Point defects in crystals that contain cobalt: change in volume per atom and density of states near the Fermi level

The table lists the change in volume per atom and density of states near the Fermi level of 14 point defects in crystals that contain cobalt. All values were calculated with PBE in VASP 6.6.1.

```
crystal,crystal structure,defect,change in volume (%),DOS within 0.4 eV of the Fermi level (states/eV per atom)
Fe3CoNi8,Pmmm,12.5% Au,5.727,0.930
CoNi4Si10,Immm,25% Cu,2.536,0.287
Sr2CoH6,Fm-3m,"Bi-doped, cell of 36 atoms",1.682,0.203
Mn2Co3Ni3,P-4m2,16.7% Cu,1.412,1.289
Fe7Co4Ni3,P4/mmm,14.3% Mn,1.307,0.956
Al6CoAg3,P3m1,"Ge-doped, cell of 30 atoms",0.837,0.289
Co,hcp,"6.25% Fe, −3% biaxial strain in the (0001) plane",0.616,1.047
Ta2Co,I4/mcm,"25% Fe, −1% biaxial strain in the (001) plane",0.584,0.982
Fe3Co2Ni,P4/mmm,"Cu-doped, cell of 24 atoms",0.330,0.938
Fe2Co3,I4/mmm,10% Zn,0.254,0.785
Co6WMo,P-6m2,5.56% Ni,0.117,0.910
TaCo6Mo,P4/mmm,"Re-doped, cell of 32 atoms",-0.095,0.890
Al2CoPt,P4/mmm,12.5% Pd,-0.154,0.392
Li2FeCoP2,P-4m2,"Ni-doped, cell of 24 atoms",-3.031,0.310
```

Within this set, the density of states near the Fermi level does not follow the change in volume per atom in any evident way. Of all crystals listed, Mn2Co3Ni3 with 16.7% Cu has the highest density of states near the Fermi level (1.289 states/eV per atom). Bi-doped Sr2CoH6 has the lowest density of states near the Fermi level (0.203 states/eV per atom).